Computed values of distance to the site's neighbours and change in volume per atom for point defects in crystals that contain zinc

The table lists the distance to the site's neighbours and change in volume per atom of 11 point defects in crystals that contain zinc, calculated with SevenNet-0 in SevenNet 0.13.0.

| crystal | crystal structure | defect | mean distance to neighbours (Å) | change in volume (%) |
|---|---|---|---|---|
| Cu2ZnSnSe4 | I-42m | Te-doped, cell of 32 atoms | 2.89 | 2.8 |
| ZnTe | zinc blende | Cl-doped, cell of 32 atoms | 2.82 | −0.2 |
| ZnCd2TeSeS | Pmm2 | Sb-doped, cell of 24 atoms | 2.70 | 3.1 |
| Mg2ZnSe2S | Cmc2_1 | Hg-doped, cell of 48 atoms | 2.65 | 1.2 |
| ZnSe | wurtzite | Mn-doped, cell of 36 atoms | 2.53 | 0.3 |
| Zn2SeS | P3m1 | 8.33% P | 2.33 | 0.1 |
| Zn3Cd3Se2S4 | P3m1 | Al-doped, cell of 36 atoms | 2.32 | 0.5 |
| MnZn5O6 | P3m1 | 20% Ga | 2.00 | 2.2 |
| MgZn4O5 | C2/m | Al-doped, cell of 30 atoms | 1.98 | 0.7 |
| Ba3ZnRu2O9 | P-3m1 | Re-doped, cell of 30 atoms | 1.93 | 0.9 |
| ZnSiO3 | Imm2 | 25% Al | 1.79 | 3.1 |

Of the crystals listed, Te-doped Cu2ZnSnSe4 has the largest distance to the site's neighbours (2.89 Å) and ZnSiO3 with 25% Al the smallest (1.79 Å). Among the crystals listed, the distance to the site's neighbours gives no clear indication of the change in volume per atom.